Electron–phonon coupling constant and lattice parameter b for a set of crystals of space group C222

For 8 crystals of space group C222, we calculated the electron–phonon coupling constant and lattice parameter b with r2SCAN as implemented in the unnamed code.

\begin{tabular}{lrr}
\hline
crystal & electron–phonon coupling λ & b (Å) \\
\hline
Zr2TaGe6 & 0.361 & 8.836 \\
TaW2Ge6 & 0.486 & 8.422 \\
TaV2Ge6 & 0.790 & 8.377 \\
Ti2NbSi4Ge2 & 0.267 & 8.324 \\
TiNb2Si6 & 0.253 & 8.271 \\
TiTa2Si6 & 0.251 & 8.247 \\
NbV2Si6 & 0.360 & 7.991 \\
TiV2Si6 & 0.234 & 7.936 \\
\hline
\end{tabular}

Crystals with a larger electron–phonon coupling constant tend to have a larger lattice parameter b as well. The tendency does not hold for TaV2Ge6 and Zr2TaGe6. Although TaV2Ge6 has a larger electron–phonon coupling constant, 0.790 compared with 0.361, its lattice parameter b of 8.377 Å is smaller than the 8.836 Å of Zr2TaGe6. NbV2Si6 and TiNb2Si6 likewise run against the tendency. With 0.360, NbV2Si6 has a larger electron–phonon coupling constant than TiNb2Si6, which has 0.253. Nevertheless, the lattice parameter b of NbV2Si6 is smaller: 7.991 Å versus 8.271 Å. Moving one element down its group gives the series TiV2Si6 0.234, TiNb2Si6 0.253, TiTa2Si6 0.251, and the electron–phonon coupling constant shows no steady trend.